Exercise: density, mean nearest-neighbour distance and maximum atomic spin moment for a set of crystals of space group Fmmm

For this exercise we take 8 crystals of space group Fmmm and tabulate their density, mean nearest-neighbour distance and maximum atomic spin moment. Every value was calculated with PBE, using VASP. As a rule, volumes from PBE come out a little larger than measured ones, which makes the densities slightly too low.

| crystal | density (g/cm³) | mean nearest-neighbour distance (Å) | max. spin moment of an atom (μB) |
|---|---|---|---|
| In2Fe | 8.0 | 2.755 | 2.2 |
| Mn2AlIn3Co2 | 8.0 | 2.722 | 3.1 |
| Fe2PdPt5 | 16.7 | 2.715 | 3.1 |
| MnFe4Co6Ni5 | 8.6 | 2.471 | 2.8 |
| Co | 8.9 | 2.392 | 1.5 |
| FeWB | 12.5 | 2.294 | 1.9 |
| FeMoB | 8.3 | 2.275 | 1.9 |
| SrCo2CO | 4.9 | 2.028 | 0.1 |

Crystals with a larger mean nearest-neighbour distance tend, on the whole, to have a larger maximum atomic spin moment as well. Compare In2Fe with Fe2PdPt5. The mean nearest-neighbour distance of In2Fe is larger (2.755 Å against 2.715 Å), while its maximum atomic spin moment is smaller (2.2 μB against 3.1 μB).